Using CP2K 2026.2 with PBE+D3(BJ), I obtained effective hole mass and band gap for 11 single layers. These are listed in the table.

```
crystal        hole mass (mₑ)  band gap (eV)
CaBiS2F                  0.08            0.7
GaInTeSe                 0.22            1.3
AlGaIn2Te2Se2            0.24            1.2
Sb6Te6Se2S               0.32            0.9
Sn2SeS3                  0.47            1.1
GeSnS4                   0.49            1.0
BiSb3Te2Se4              0.68            0.9
MgAl2S4                  0.74            2.1
CdI2                     0.80            2.7
GaSe                     2.86            2.0
ZnSn7O8                  4.89            2.7
```

As a rule, the band gap is larger where the effective hole mass is larger, though not in every case. BiSb3Te2Se4 and GaInTeSe are an exception. BiSb3Te2Se4 has the larger effective hole mass (0.68 mₑ against 0.22 mₑ). Yet its band gap is smaller, at 0.9 eV against 1.3 eV.